Set: 6 crystals of space group R3m that contain germanium. Quantities: density of states near the Fermi level and Fermi velocity. Source: PBE calculations in GPAW. Before these calculations, the geometries were relaxed with PBEsol.

| crystal | DOS within 0.2 eV of the Fermi level (states/eV per atom) | mean Fermi velocity (×10⁵ m/s) |
|---|---|---|
| TaGe2B | 0.298 | 7.4 |
| NbGe2B | 0.326 | 6.6 |
| VGe2B | 0.426 | 5.1 |
| HfTiGe | 0.496 | 2.3 |
| VGe2Sb | 0.749 | 2.5 |
| BaGeCO | 1.261 | 1.5 |

Of all entries, TaGe2B shows the highest Fermi velocity, 7.4 ×10⁵ m/s. At the other end is BaGeCO, with 1.5 ×10⁵ m/s. In most cases, where the Fermi velocity is higher, the density of states near the Fermi level is lower. Not all pairs follow the trend. VGe2Sb has a higher Fermi velocity than HfTiGe (2.5 ×10⁵ m/s vs. 2.3 ×10⁵ m/s). Its density of states near the Fermi level is higher, though: 0.749 states/eV per atom vs. 0.496 states/eV per atom. Only one element is swapped, moving down its group. The Fermi velocity goes up step by step: VGe2B 5.1 ×10⁵ m/s, NbGe2B 6.6 ×10⁵ m/s, TaGe2B 7.4 ×10⁵ m/s.